Crystals of space group P3m1 that contain carbon and their band gaps

For this table we took 8 crystals of space group P3m1 that contain carbon and ran HSE03 calculations in the unnamed code to get their band gaps. The geometries came from an earlier relaxation with PBE. Unlike the other columns, the mean atomic mass needed no calculation, since the formula fixed it.

```json
[
  {"crystal": "HfSiC2", "band gap (eV)": 1.1, "mean atomic mass (u)": 57.6},
  {"crystal": "TiSi3C4", "band gap (eV)": 1.5, "mean atomic mass (u)": 22.5},
  {"crystal": "HfSi3C4", "band gap (eV)": 1.7, "mean atomic mass (u)": 38.8},
  {"crystal": "TaCr2MoCN3", "band gap (eV)": 0.0, "mean atomic mass (u)": 54.4},
  {"crystal": "TaV2MoCN3", "band gap (eV)": 0.0, "mean atomic mass (u)": 54.1},
  {"crystal": "Ti2TaMoCN3", "band gap (eV)": 0.0, "mean atomic mass (u)": 53.3},
  {"crystal": "TaW2MoCN3", "band gap (eV)": 0.0, "mean atomic mass (u)": 87.3},
  {"crystal": "ZrSi3C4", "band gap (eV)": 1.4, "mean atomic mass (u)": 27.9}
]
```

There was a rough trend the other way round: a higher mean atomic mass tended to come with a smaller band gap. Take HfSiC2 and Ti2TaMoCN3. HfSiC2 had a higher mean atomic mass (57.6 u vs. 53.3 u) but a larger band gap (1.1 eV vs. 0.0 eV), which went against the trend. The series TiSi3C4 1.5 eV, ZrSi3C4 1.4 eV, HfSi3C4 1.7 eV showed no steady trend in band gap down the group.